Crystals that contain tungsten: density, elastic constant C33, minimum optical phonon frequency and bulk modulus

Below are 10 crystals that contain tungsten. For each, the density, elastic constant C33, minimum optical phonon frequency and bulk modulus are given. The values come from CHGNet 0.3.0 calculations in the chgnet package.

| crystal | structure | density (g/cm³) | C33 (GPa) | min. optical phonon at Γ (cm⁻¹) | bulk modulus (GPa) |
|---|---|---|---|---|---|
| CsYWMoO8 | P3m1 | 3.8 | 9.9 | 24 | 14 |
| Ti3WPb3O12 | R3 | 5.4 | 48.7 | 40 | 36 |
| WSi3Pb3O12 | R3 | 5.5 | 57.9 | 34 | 44 |
| WSn3Pb3O12 | R3 | 8.2 | 135.7 | 39 | 93 |
| W2MoO9 | P-3m1 | 5.9 | 254.9 | −202 | 190 |
| WP | WC type | 12.3 | 358.7 | 252 | 196 |
| WMoO6 | P4/mmm | 5.4 | 493.4 | −196 | 199 |
| WSiO4 | P-42_1m | 7.6 | 452.1 | 104 | 224 |
| WC | WC type | 15.3 | 517.6 | 373 | 225 |
| WN | WC type | 15.8 | 521.3 | 228 | 340 |

In most cases a higher bulk modulus goes with a higher elastic constant C33. This is a tendency, not a law. Compare WSiO4 and WMoO6. The bulk modulus of WSiO4 is higher: 224 GPa against 199 GPa. But its elastic constant C33 is lower: 452.1 GPa against 493.4 GPa. The table marks imaginary frequencies with a negative sign. One such frequency is enough: the structure is not stable in this form.